## In-plane Young's modulus and mean nearest-neighbour distance for a set of single layers

For 11 single layers, the in-plane Young's modulus and mean nearest-neighbour distance were calculated with PET-OMAD-S, using UPET. The values are given in the table below.

```
crystal   in-plane Young's modulus (N/m)  mean nearest-neighbour distance (Å)
GeI2                                  20                                 2.98
PbPSe3                                16                                 2.38
BP                                   130                                 1.85
PbPTe3                                14                                 2.60
TaWTe3S                               73                                 2.57
BAs                                  112                                 1.95
C                                    333                                 1.42
In2Ge2S5                              88                                 2.59
As2S3                                 35                                 2.33
Sn3SeS5                               62                                 2.58
BSb                                   80                                 2.14
```

The highest in-plane Young's modulus in the table is found for C (333 N/m), the lowest for PbPTe3 (14 N/m). For most entries, a larger mean nearest-neighbour distance is accompanied by a lower in-plane Young's modulus. An exception is found in In2Ge2S5 and As2S3: In2Ge2S5 has the larger mean nearest-neighbour distance of the two (2.59 Å against 2.33 Å), yet its in-plane Young's modulus is higher than that of As2S3 (88 N/m against 35 N/m). A further exception is given by Sn3SeS5 and PbPSe3. The larger mean nearest-neighbour distance is found for Sn3SeS5 (2.58 Å against 2.38 Å), yet its in-plane Young's modulus (62 N/m) is higher than that of PbPSe3 (16 N/m).